For 15 point defects in crystals that contain nitrogen, the distance to the site's neighbours and substitution energy were calculated with r2SCAN in the unnamed code, and the results are collected in the table.

| crystal | crystal structure | defect | mean distance to neighbours (Å) | substitution energy (eV) |
|---|---|---|---|---|
| Hf5C3N2 | R-3m | S-doped, cell of 30 atoms | 2.5092 | 0.125 |
| AlGaAsN | Pmm2 | Si-doped, cell of 32 atoms | 2.4678 | 1.600 |
| AlN | wurtzite | Br-doped, cell of 72 atoms | 2.4529 | 9.882 |
| TiNb3N4 | Imm2 | Pb-doped, cell of 32 atoms | 2.4252 | 7.551 |
| Nb4CN2 | I-4m2 | P-doped, cell of 35 atoms | 2.3904 | 2.884 |
| Hf2Ti4C3N3 | Cm | P-doped, cell of 24 atoms | 2.3319 | 1.465 |
| Ta2W2CN3 | P3m1 | P-doped, cell of 32 atoms | 2.3194 | 1.514 |
| MoN | P6_3mc | Cu-doped, cell of 32 atoms | 2.2066 | 2.299 |
| GaAl3N4 | Pm | Cd-doped, cell of 32 atoms | 2.1824 | 6.139 |
| Al2Ga2PN3 | Pm | O-doped, cell of 32 atoms | 2.1656 | -1.272 |
| GaInN2 | Cm | C-doped, cell of 36 atoms | 2.0915 | 3.171 |
| Si2N2O | Cmc2_1 | Au-doped, cell of 40 atoms | 2.0467 | 10.542 |
| Si3GeSn2N8 | Pm | Sb-doped, cell of 28 atoms | 2.0319 | 1.743 |
| YGa2N3 | P3m1 | Mn-doped, cell of 24 atoms | 2.0187 | 0.867 |
| Si3N4 | P6_3/m | C-doped, cell of 28 atoms | 1.8028 | 3.598 |

In this table, the substitution energy and the distance to the site's neighbours show no clear relation to each other. The largest distance to the site's neighbours in the table belongs to S-doped Hf5C3N2 (2.5092 Å), the smallest to C-doped Si3N4 (1.8028 Å). The energies assume neutral defects and take the pure elements as the source and sink of the exchanged atoms.